Calculated elastic constant C44, transverse speed of sound and Young's modulus of crystals that contain iridium

The table below gives elastic constant C44, transverse speed of sound and Young's modulus for 13 crystals that contain iridium. All values were obtained from PET-MAD-S 1.6 calculations carried out in UPET.

| crystal | structure | C44 (GPa) | transverse speed of sound (km/s) | Young's modulus (GPa) |
|---|---|---|---|---|
| MgZrAlIr | F-43m | 86.31 | 2.677 | 155.0 |
| InIrAs | half-Heusler | 12.58 | 1.196 | 44.4 |
| NbAl2Ir | P4/mmm | 105.12 | 2.436 | 150.9 |
| NbIrRu2 | P4/mmm | 184.85 | 3.056 | 331.1 |
| AlIr2W | P4/mmm | 169.16 | 2.934 | 370.1 |
| BaIn2AgIr | I4mm | 26.87 | 1.549 | 56.8 |
| TaIr3 | Cu3Au type | 240.73 | 3.142 | 499.3 |
| ScIrSb | P-62m | 33.53 | 1.956 | 109.4 |
| ZnIrRuSn | P4mm | 90.98 | 2.575 | 228.5 |
| Cu2Ir | CdI2 type | 68.37 | 2.487 | 223.9 |
| Sc4Zn2CuIr | R-3m | 41.02 | 2.611 | 117.2 |
| ScIrSi3 | I4mm | 41.67 | 2.334 | 99.6 |
| NbIr3 | Cu3Au type | 236.44 | 3.259 | 479.1 |

The Young's modulus and the elastic constant C44 broadly rise together: a higher Young's modulus usually goes with a higher elastic constant C44. Compared with NbAl2Ir, Cu2Ir has a higher Young's modulus (223.9 GPa versus 150.9 GPa) but an elastic constant C44 that is lower (68.37 GPa versus 105.12 GPa), contrary to the general tendency. The 3 crystals that contain niobium have a mean elastic constant C44 of 175.47 GPa, the others one of 81.12 GPa. The highest elastic constant C44 in the table belongs to TaIr3 (240.73 GPa), and the lowest to InIrAs (12.58 GPa).